Below are the formation energy and maximum atomic spin moment of 9 crystals of space group Fm-3m. They come from PBE calculations in VASP 6.6.1.

```
crystal     formation energy (eV/atom)  max. spin moment of an atom (μB)
Co20W3B6                         -0.23                               0.9
Zr2Co21B6                        -0.28                               1.6
Co21Ge2B6                        -0.21                               1.7
Sc3Fe20B6                        -0.27                               2.2
In2Co21B6                        -0.14                               1.8
La2AlFeO6                        -2.80                               0.9
Ni3Au                             0.15                               0.6
Nb6Mn8Be15                       -0.13                               1.8
In3Fe20C6                         0.11                               2.3
```

Here, knowing the formation energy says little about the maximum atomic spin moment.